Table: band gap, mean nearest-neighbour distance and density of crystals of space group R-3m that contain tellurium

We ran rVV10 calculations in the unnamed code for 14 crystals of space group R-3m that contain tellurium. The table gives the resulting band gap, mean nearest-neighbour distance and density for each of them.

\begin{tabular}{lrrr}
\hline
crystal & band gap (eV) & mean nearest-neighbour distance (Å) & density (g/cm³) \\
\hline
Sc2TeSe2 & 1.0 & 2.73 & 4.63 \\
Ge4TeSe3 & 0.0 & 2.64 & 5.11 \\
GeTe & 0.0 & 2.81 & 5.54 \\
Ga2GeTe2Se2 & 0.0 & 2.74 & 5.76 \\
PbAs2Te2S2 & 0.4 & 2.86 & 5.95 \\
GeSb2Te2Se2 & 0.0 & 2.96 & 6.00 \\
ZrTe2 & 0.0 & 2.94 & 6.04 \\
Sb2Te3 & 0.0 & 3.10 & 6.09 \\
PbAs2Te2Se2 & 0.2 & 2.92 & 6.40 \\
SnBiSbTe4 & 0.2 & 3.14 & 6.54 \\
PbAs2Te2O2 & 0.5 & 2.62 & 6.92 \\
Bi2TeSe2 & 0.5 & 3.00 & 7.33 \\
Bi2Te3 & 0.2 & 3.16 & 7.35 \\
Bi8Te9 & 0.0 & 3.16 & 7.60 \\
\hline
\end{tabular}

Crystals with a larger mean nearest-neighbour distance mostly have a higher density as well. PbAs2Te2S2 and PbAs2Te2O2 go against this tendency. With a mean nearest-neighbour distance of 2.86 Å, PbAs2Te2S2 is above PbAs2Te2O2 (2.62 Å), while the density of PbAs2Te2S2, 5.95 g/cm³, is lower than that of PbAs2Te2O2, 6.92 g/cm³.